The minimum direct gaps of 11 crystals that contain silicon appear in the table that follows. They come from calculations with HSE06@PBE, carried out in GPAW. Before these calculations were made, each structure was relaxed using PBE. The mean atomic mass listed here is fixed by the formula and is not part of the computed data.

```
crystal,structure,mean atomic mass (u),minimum direct gap (eV)
SiPbO4,I4_1md,49.9,1.990
SiGeSn2O8,P2/m,38.8,2.937
Ba6SiGeI4,Fdd2,119.4,0.706
Zr2SiGeO8,I-4,34.3,6.202
Si2SnO6,C222,30.1,5.000
TaInSi2O8,I-4m2,40.0,5.864
Si5SnC6,P31m,27.6,3.353
Y2Si3As4O3,P-42_1m,50.8,2.020
HfSiGeN4,Pm,47.9,3.348
Si7Ge8Sn,Cm,56.0,0.984
SnSiO4,Pmmm,35.1,3.284
```

No crystal in the table exceeds the minimum direct gap of Zr2SiGeO8, which is 6.202 eV, and none falls below that of Ba6SiGeI4, which is 0.706 eV. Crystals with a larger minimum direct gap tend, on the whole, to have a lower mean atomic mass.

Compare Zr2SiGeO8 with Si5SnC6. The minimum direct gap of Zr2SiGeO8 is larger (6.202 eV against 3.353 eV), while its mean atomic mass is higher (34.3 u against 27.6 u). A further case runs against the trend. For TaInSi2O8 the minimum direct gap is 5.864 eV and for SnSiO4 it is 3.284 eV, so TaInSi2O8 has the larger minimum direct gap. Even so, the mean atomic mass of TaInSi2O8, 40.0 u, is higher than the 35.1 u of SnSiO4. Splitting the table, the mean minimum direct gap is 3.900 eV for the 7 crystals that contain oxygen and 2.098 eV for the remaining ones.